Calculations with r2SCAN+D3(BJ)-ATM, carried out in the unnamed plane-wave code, yielded the gap between filled and empty levels, distance to the site's neighbours and change in volume per atom of the 10 phosphorus-doped crystals shown in the table.

\begin{tabular}{lrrrrr}
\hline
crystal & crystal structure & defect & gap between filled and empty levels (eV) & mean distance to neighbours (Å) & change in volume (\%) \\
\hline
CuBC4N4 & P-43m & P-doped, cell of 40 atoms & 2.837 & 1.5350 & 2.63 \\
CsCuC2 & P4\_2/mmc & P-doped, cell of 32 atoms & 0.223 & 1.6257 & 0.53 \\
AlN & zinc blende & P-doped, cell of 54 atoms & 2.818 & 2.1641 & 2.86 \\
ZnGeO3 & R3c & P-doped, cell of 40 atoms & 1.153 & 2.1879 & 4.37 \\
InSiTe3 & P-31m & P-doped, cell of 30 atoms & 0.000 & 2.2159 & -2.22 \\
NbAlO4 & C2/m & P-doped, cell of 48 atoms & 1.351 & 2.2740 & 2.44 \\
GaAgSe2 & I-42d & P-doped, cell of 32 atoms & 0.072 & 2.3596 & -1.06 \\
Ba2LaSbO6 & R-3 & P-doped, cell of 40 atoms & 0.781 & 2.3618 & 3.26 \\
Mg3Nb6O11 & P-3m1 & P-doped, cell of 40 atoms & 0.000 & 2.4176 & 2.95 \\
Sb2Te2Se & R-3m & P-doped, cell of 35 atoms & 0.000 & 2.6139 & -1.86 \\
\hline
\end{tabular}

A general tendency is observed for the gap between filled and empty levels to fall as the distance to the site's neighbours rises. One departure is seen for P-doped NbAlO4, whose distance to the site's neighbours of 2.2740 Å is larger than the 1.6257 Å of P-doped CsCuC2, while its gap between filled and empty levels of 1.351 eV is larger than the 0.223 eV of P-doped CsCuC2. Although the distance to the site's neighbours is almost equal for P-doped AlN (2.1641 Å) and P-doped ZnGeO3 (2.1879 Å), the gap between filled and empty levels differs markedly, being 2.818 eV and 1.153 eV respectively.